Below are the minimum optical phonon frequency, maximum zone-centre phonon frequency without LO shift and volume per atom of 13 crystals that contain silicon, all calculated with AM05 in SIESTA.

```
crystal                min. optical phonon at Γ (cm⁻¹)  max. phonon at Γ, no LO shift (cm⁻¹)  volume per atom (Å³)
CoSi2 (fluorite)                                352.37                                   355                  12.5
NiSi2 (fluorite)                                318.70                                   344                  13.0
RuSi2 (fluorite)                                274.23                                   280                  14.9
MgSiSb2 (P3m1)                                   31.95                                   352                  31.2
LiPtSi (half-Heusler)                           263.77                                   435                  15.4
SiGe7 (P-43m)                                    68.05                                   381                  23.0
ZnSiN2 (R3m)                                    158.51                                  1005                  10.5
RuSi (P2_13)                                    166.83                                   452                  12.9
Si5Ge (I-4m2)                                   108.09                                   504                  20.8
MgSiP2 (P3m1)                                    74.29                                   539                  21.6
NbSiAs (P4/nmm)                                 108.78                                   435                  15.9
SiGe (P-3m1)                                     61.64                                   478                  21.6
Ni3Si (Cu3Au type)                              203.41                                   328                  10.4
```

On the whole, the minimum optical phonon frequency falls as the volume per atom rises in this table. RuSi2 and ZnSiN2 go the other way. The volume per atom is 14.9 Å³ for RuSi2 and 10.5 Å³ for ZnSiN2, so larger for RuSi2, but the minimum optical phonon frequency of RuSi2 is higher, 274.23 cm⁻¹ against 158.51 cm⁻¹. Averaged over the 3 crystals that contain germanium, the volume per atom comes to 21.8 Å³. For the rest it is 15.8 Å³.